## Results for crystals that contain silicon: density of states near the Fermi level and mean nearest-neighbour distance

This section turns to 7 crystals that contain silicon, whose density of states near the Fermi level and mean nearest-neighbour distance were computed with WC as implemented in SIESTA and are listed in the table that follows.

| crystal | structure | DOS within 0.2 eV of the Fermi level (states/eV per atom) | mean nearest-neighbour distance (Å) |
|---|---|---|---|
| CoSi2 | fluorite | 0.344 | 2.3108 |
| SiC | WC type | 0.284 | 2.0953 |
| Si2GeC | P3m1 | 0.242 | 2.0455 |
| Co2Pt2Si3Ge | Pm | 0.255 | 2.3093 |
| WSi2 | fluorite | 0.778 | 2.5381 |
| ZrTiSiN | R3m | 0.541 | 2.2817 |
| NiRuSi4 | R-3m | 0.351 | 2.3626 |

As a rough tendency, rather than a strict rule, the density of states near the Fermi level is higher for those crystals whose mean nearest-neighbour distance is larger. An exception can be seen in CoSi2 compared with ZrTiSiN, since CoSi2 has a larger mean nearest-neighbour distance (2.3108 Å as opposed to 2.2817 Å) but a lower density of states near the Fermi level (0.344 states/eV per atom as opposed to 0.541 states/eV per atom). The highest density of states near the Fermi level in the table is found for WSi2, namely 0.778 states/eV per atom, and the lowest for Si2GeC, namely 0.242 states/eV per atom.